Each of the 10 crystals that contain copper in this table comes with its volume per atom and formation energy, as calculated with r2SCAN+rVV10 in VASP.

```
crystal,structure,volume per atom (Å³),formation energy (eV/atom)
CuAgGe4N6,Amm2,12.37,0.7890
Cu7W,Fm-3m,12.12,0.3643
CoCu,WC type,11.16,0.1141
InCu3,Cu3Au type,13.69,0.0204
InCuSn,half-Heusler,21.09,-0.0263
Al2Cu,P4/mmm,15.77,-0.0290
Al2Cu,I4/mmm,14.10,-0.0799
GaCu2,I4/mmm,12.39,-0.0818
LaCu,CsCl type,23.87,-0.1069
CuSe,P4/nmm,18.86,-0.1270
```

The volume per atom generally moves against the formation energy. Crystals with a higher formation energy mostly show a smaller volume per atom, even if not all of them do. InCuSn and GaCu2 go against this trend. InCuSn has the higher formation energy (−0.0263 eV/atom against −0.0818 eV/atom), yet its volume per atom is larger, at 21.09 Å³ against 12.39 Å³. No crystal in the table exceeds the formation energy of CuAgGe4N6, at 0.7890 eV/atom, and none falls below that of CuSe, at −0.1270 eV/atom.